For 8 films that contain oxygen, the ionisation energy, band gap and electron affinity listed here come from calculations with TASK, carried out in VASP. All values refer to crystal structures that were relaxed beforehand with HSE06.

```
crystal,crystal structure,film,ionisation energy (eV),band gap (eV),electron affinity (eV)
HfO2(101),P4_2/nmc,14.6 Å,6.9,5.560,1.33
ScTaO4(110),P2/c,11.0 Å,6.6,4.452,2.18
MoO2(311),fluorite,8.9 Å,4.5,0.786,3.71
ZnMoO4(001),P2/c,4.9 Å,8.1,4.251,3.89
SnO2(101),rutile,8.0 Å,7.3,1.934,5.39
ScVO4(001),I4_1/a,13.2 Å,8.2,3.237,4.93
MgGeO3(10-11),R-3,8.2 Å,6.0,4.380,1.62
ZrGeO4(101),I4_1/a,8.8 Å,6.2,4.716,1.49
```

There is a general trend linking the two properties. Crystals whose electron affinity is larger mostly have a band gap that is smaller. The comparison between ScVO4(001) and MoO2(311) breaks the pattern. The electron affinity is 4.93 eV for ScVO4(001) and 3.71 eV for MoO2(311), but the band gap of ScVO4(001), 3.237 eV, is larger than the 0.786 eV found for MoO2(311). At one end of the range stands HfO2(101), whose band gap of 5.560 eV is the largest here. At the other end is MoO2(311), with 0.786 eV.